I ran PET-OMat-S calculations in UPET 0.3.1 for 15 crystals of space group Pmn2_1, and the table collects the resulting mean nearest-neighbour distance, bulk modulus, maximum zone-centre phonon frequency without LO shift and Young's modulus.

```
crystal     mean nearest-neighbour distance (Å)  bulk modulus (GPa)  max. phonon at Γ, no LO shift (cm⁻¹)  Young's modulus (GPa)
TiWO5                                      1.85              158.15                                   942                 160.77
MgCuO2                                     1.96              121.77                                   547                  86.04
MnCoB2                                     1.97              274.82                                   728                 378.50
CoPdB2                                     1.99              236.50                                   684                 220.09
Co2ReMoP2                                  2.24              251.63                                   435                 314.99
NiPdSi2                                    2.36              149.60                                   415                 148.39
AlNi2As                                    2.37              129.42                                   338                 111.97
FeAuSi2                                    2.37              143.85                                   431                 160.10
PdRuSiGe                                   2.46              168.21                                   378                 208.15
TaNiSi2                                    2.46              178.68                                   408                 142.36
PtIrSiGe                                   2.46              180.42                                   381                 213.30
ScTaRu2Si2                                 2.53              192.92                                   407                 219.48
Y2Ru2SiGe                                  2.63              121.04                                   330                 131.09
YVAs4                                      2.65               88.30                                   257                 104.50
NiAg2Sn                                    2.79               97.66                                   174                  53.44
```

I see a general tendency for the bulk modulus to be higher when the Young's modulus is higher. It is a tendency, not a law. The tendency does not hold for TiWO5 compared with TaNiSi2. Although the Young's modulus of TiWO5 is higher (160.77 GPa against 142.36 GPa), its bulk modulus, 158.15 GPa, is lower than the 178.68 GPa of TaNiSi2.

Of all the crystals in the table, MnCoB2 has the highest bulk modulus, 274.82 GPa. The lowest bulk modulus, 88.30 GPa, belongs to YVAs4. If I separate the 3 crystals that contain cobalt from the others, their mean bulk modulus comes to 254.32 GPa, compared with 144.17 GPa.